For 9 crystals that contain indium, the density of states near the Fermi level, formation energy and Fermi velocity were calculated with r2SCAN in GPAW. The values are given below.

<table>
<tr><th>crystal</th><th>structure</th><th>DOS within 0.2 eV of the Fermi level (states/eV per atom)</th><th>formation energy (eV/atom)</th><th>mean Fermi velocity (×10⁵ m/s)</th></tr>
<tr><td>La2GaIn</td><td>P4/mmm</td><td>0.505</td><td>−0.64</td><td>4.0</td></tr>
<tr><td>LaIn</td><td>CsCl type</td><td>0.460</td><td>−0.65</td><td>4.1</td></tr>
<tr><td>GaInSe2</td><td>R-3m</td><td>0.230</td><td>−0.49</td><td>5.8</td></tr>
<tr><td>In2TeSe</td><td>R-3m</td><td>0.482</td><td>−0.45</td><td>7.9</td></tr>
<tr><td>InBSb2</td><td>C222</td><td>0.450</td><td>0.57</td><td>8.0</td></tr>
<tr><td>InBi</td><td>NiAs type</td><td>0.525</td><td>0.04</td><td>8.6</td></tr>
<tr><td>InSb</td><td>C2/m</td><td>0.501</td><td>0.14</td><td>11.9</td></tr>
<tr><td>InCu2</td><td>I4/mmm</td><td>0.213</td><td>0.01</td><td>12.6</td></tr>
<tr><td>MgGaIn2</td><td>I-4m2</td><td>0.354</td><td>−0.03</td><td>13.1</td></tr>
</table>

The formation energy and the Fermi velocity tend to increase together. InBSb2 and MgGaIn2 run against this. InBSb2 has the higher formation energy (0.57 eV/atom against −0.03 eV/atom), but its Fermi velocity, 8.0 ×10⁵ m/s, is lower than the 13.1 ×10⁵ m/s of MgGaIn2. Of all entries, the Fermi velocity is highest for MgGaIn2, at 13.1 ×10⁵ m/s, and lowest for La2GaIn, at 4.0 ×10⁵ m/s.